## Calculated maximum zone-centre phonon frequency without LO shift and Debye temperature for crystals that contain tin

The maximum zone-centre phonon frequency without LO shift and Debye temperature of 17 crystals that contain tin were computed in MACE 0.3.16 at the MACE-MPA-0 level and are listed here.

| crystal | structure | max. phonon at Γ, no LO shift (cm⁻¹) | elastic Debye temperature (K) |
|---|---|---|---|
| Si4SnC5 | Imm2 | 813.7 | 826.5 |
| Ga4SnO8 | C2/m | 707.5 | 484.7 |
| Mg2GeSn2O8 | C2/m | 691.7 | 454.2 |
| Mg4GeSnO8 | P3m1 | 708.5 | 444.8 |
| Zr6AlSnC2 | Fm-3m | 409.8 | 400.5 |
| ZrNi2Sn | P6_3/mmc | 229.9 | 397.5 |
| CdSnO3 | Pca2_1 | 624.4 | 393.0 |
| RbSn2As3O12 | R-3 | 915.0 | 375.7 |
| MnCoSn2 | P2/m | 234.4 | 338.3 |
| SnPb3O6 | R-3 | 615.6 | 309.3 |
| CoNi2Cu3Sn2 | Pm | 217.2 | 307.0 |
| Ge11Sn | P3m1 | 267.9 | 302.5 |
| CuPd2Sn | Pmm2 | 190.4 | 239.4 |
| CdSnSeS | P4/mmm | 142.7 | 213.7 |
| NiAuSnBi | P3m1 | 176.5 | 191.2 |
| CoAuSn8 | C222 | 178.4 | 168.8 |
| Mg2In2HgSn | Pm | 186.2 | 112.7 |

Crystals with a higher Debye temperature mostly have a higher maximum zone-centre phonon frequency without LO shift as well. Mg2GeSn2O8 and RbSn2As3O12 run against this tendency: Mg2GeSn2O8 has the higher Debye temperature (454.2 K against 375.7 K), yet its maximum zone-centre phonon frequency without LO shift is lower, 691.7 cm⁻¹ against 915.0 cm⁻¹. The comparison of ZrNi2Sn with SnPb3O6 gives one more exception. Although ZrNi2Sn has the higher Debye temperature (397.5 K against 309.3 K), its maximum zone-centre phonon frequency without LO shift is lower than that of SnPb3O6 (229.9 cm⁻¹ against 615.6 cm⁻¹). Of all entries, RbSn2As3O12 reaches the highest maximum zone-centre phonon frequency without LO shift (915.0 cm⁻¹) and CdSnSeS the lowest (142.7 cm⁻¹). The 6 crystals that contain oxygen have a mean maximum zone-centre phonon frequency without LO shift of 710.5 cm⁻¹, the others one of 277.0 cm⁻¹.